**The elastic constant C44 and Debye temperature of crystals that contain aluminium**

The table below lists the elastic constant C44 and Debye temperature of 9 crystals that contain aluminium, as calculated with MACE-MPA-0 in MACE 0.3.16. The column for mean atomic mass is included for comparison. It is fixed by the formula rather than obtained from the calculations.

<table>
<tr><th>crystal</th><th>C44 (GPa)</th><th>elastic Debye temperature (K)</th><th>mean atomic mass (u)</th></tr>
<tr><td>TaCrAlC (P6_3mc)</td><td>126.0</td><td>514.7</td><td>67.98</td></tr>
<tr><td>GaAlN2 (R-3m)</td><td>103.1</td><td>755.9</td><td>31.18</td></tr>
<tr><td>TiAlAg (I4mm)</td><td>85.7</td><td>386.5</td><td>60.91</td></tr>
<tr><td>Al2TeC (I-42d)</td><td>63.8</td><td>391.4</td><td>48.39</td></tr>
<tr><td>Cr4AlAuS8 (F-43m)</td><td>40.2</td><td>343.3</td><td>49.17</td></tr>
<tr><td>V3Al3N8 (P-6)</td><td>36.2</td><td>495.8</td><td>24.70</td></tr>
<tr><td>AlCuAg (P3m1)</td><td>32.5</td><td>292.7</td><td>66.13</td></tr>
<tr><td>Sc2AlGa3P5N (P31m)</td><td>21.2</td><td>258.6</td><td>41.24</td></tr>
<tr><td>AlIn2As3 (P3m1)</td><td>19.7</td><td>240.4</td><td>80.23</td></tr>
</table>

By and large, elastic constant C44 and Debye temperature rise together in this table, with a higher elastic constant C44 usually meaning a higher Debye temperature. Compare TiAlAg with V3Al3N8. The elastic constant C44 of TiAlAg is 85.7 GPa, that of V3Al3N8 36.2 GPa, and yet the Debye temperature of TiAlAg (386.5 K) is lower than that of V3Al3N8 (495.8 K).

Whether all of these crystals can be made is not something calculations of this sort can settle. Some of them exist only on paper.